**Computed maximum atomic spin moments of crystals that contain cobalt**

For 18 crystals that contain cobalt we compute the maximum atomic spin moments with RPBE in SIESTA. The table gives the values. Before these calculations, we relax the crystal structures with PBE. The mean atomic mass does not come from the calculations. It follows from the formula.

```
crystal       structure  mean atomic mass (u)  max. spin moment of an atom (μB)
TaCoRe             P3m1                 142.0                             1.738
CoPt          CsCl type                 127.0                             2.009
CoAg            WC type                  83.4                             1.860
Co2Pd         CdI2 type                  74.8                             1.806
Fe2Co4SiPb         R-3m                  72.8                             2.763
HfCoNiSi2         I-4m2                  70.5                             0.398
Co3Mo          P6_3/mmc                  68.2                             0.399
Co3NiCu2             Cm                  60.4                             1.689
MnFe2CoNi8         Pmm2                  57.9                             3.381
BaCo2CO            Fmmm                  56.6                             0.027
VCo3N             Pm-3m                  48.3                             1.395
Al2CoCu           P-6m2                  44.1                             0.817
AlGaCo2Ag2O6       Pmm2                  43.9                             2.543
MgZn4CoO6          P3m1                  36.7                             2.598
Fe3CoB4              Pm                  33.7                             1.357
Co3O2F4          Pmn2_1                  31.6                             2.577
Li2Mn3CoO8         R-3m                  26.1                             2.538
LiCoF4           P2_1/c                  23.6                             3.105
```

We find no clear connection between the mean atomic mass and the maximum atomic spin moment here.